# Calculated distance to the site's neighbours and change in volume per atom for point defects in crystals that contain indium

Values of distance to the site's neighbours and change in volume per atom for 8 point defects in crystals that contain indium are given below. They were computed with SIESTA 5.4.2 using LDA.

```json
[
  {"crystal": "InN", "crystal structure": "zinc blende", "defect": "Si-doped, cell of 32 atoms", "mean distance to neighbours (Å)": 1.80, "change in volume (%)": -2.8},
  {"crystal": "In4PN3", "crystal structure": "Pmm2", "defect": "6.25% Hg", "mean distance to neighbours (Å)": 2.31, "change in volume (%)": 0.4},
  {"crystal": "AlIn5P6", "crystal structure": "Pm", "defect": "Cd-doped, cell of 24 atoms", "mean distance to neighbours (Å)": 2.50, "change in volume (%)": -0.5},
  {"crystal": "InAlSb2", "crystal structure": "P3m1", "defect": "11.1% Zn", "mean distance to neighbours (Å)": 2.61, "change in volume (%)": -1.4},
  {"crystal": "GaIn2BiP2", "crystal structure": "P3m1", "defect": "12.5% Se, −1% biaxial strain in the (0001) plane", "mean distance to neighbours (Å)": 2.67, "change in volume (%)": 1.3},
  {"crystal": "Ga2InCuO4", "crystal structure": "P-6m2", "defect": "6.25% As", "mean distance to neighbours (Å)": 2.68, "change in volume (%)": 9.0},
  {"crystal": "In5SbAs4", "crystal structure": "Cm", "defect": "20% Pb", "mean distance to neighbours (Å)": 2.79, "change in volume (%)": 4.8},
  {"crystal": "In5BiSb4", "crystal structure": "R3m", "defect": "Pb-doped, cell of 30 atoms", "mean distance to neighbours (Å)": 2.94, "change in volume (%)": 1.3}
]
```

Change in volume per atom and distance to the site's neighbours tend to rise together across the table. In4PN3 with 6.25% Hg and InAlSb2 with 11.1% Zn do not follow this tendency. The change in volume per atom of In4PN3 with 6.25% Hg is larger (0.4 % vs. -1.4 %), yet its distance to the site's neighbours is smaller than that of InAlSb2 with 11.1% Zn (2.31 Å vs. 2.61 Å). Change in volume per atom ranges from -2.8 % for Si-doped InN to 9.0 % for Ga2InCuO4 with 6.25% As.